Here are 9 sheets that contain gallium, each with its band gap and interlayer binding energy as calculated using r2SCAN+D3(BJ) in GPAW 26.7.0.

```json
[
  {"crystal": "GaInSe2", "form": "turned 180°, Se over Se", "band gap (eV)": 1.7, "binding energy of the two layers (J/m²)": 0.1607},
  {"crystal": "GaInTe2", "form": "turned 180°, Te over In", "band gap (eV)": 1.2, "binding energy of the two layers (J/m²)": 0.2360},
  {"crystal": "Ga2TeSe", "form": "parallel, Te over Ga", "band gap (eV)": 1.4, "binding energy of the two layers (J/m²)": 0.2410},
  {"crystal": "GaInTeSe", "form": "turned 180°, Te over a hollow", "band gap (eV)": 1.5, "binding energy of the two layers (J/m²)": 0.2427},
  {"crystal": "GaSe", "form": "turned 180°, Se over Ga", "band gap (eV)": 2.1, "binding energy of the two layers (J/m²)": 0.2490},
  {"crystal": "GaInSeS", "form": "turned 180°, Se over In", "band gap (eV)": 1.7, "binding energy of the two layers (J/m²)": 0.2523},
  {"crystal": "GaS", "form": "parallel, S over Ga", "band gap (eV)": 2.4, "binding energy of the two layers (J/m²)": 0.2549},
  {"crystal": "GaInS2", "form": "turned 180°, S over In", "band gap (eV)": 1.9, "binding energy of the two layers (J/m²)": 0.2549},
  {"crystal": "GaSb", "form": "parallel, Sb over Ga", "band gap (eV)": 0.0, "binding energy of the two layers (J/m²)": 0.4081}
]
```

As far as this table goes, the interlayer binding energy and the band gap seem to be unrelated. If the table is split in two, the 3 crystals that contain sulfur average 2.0 eV in band gap, while the remaining ones average 1.3 eV. Of all the crystals here, GaS has the largest band gap, at 2.4 eV, and GaSb the smallest band gap, at 0.0 eV.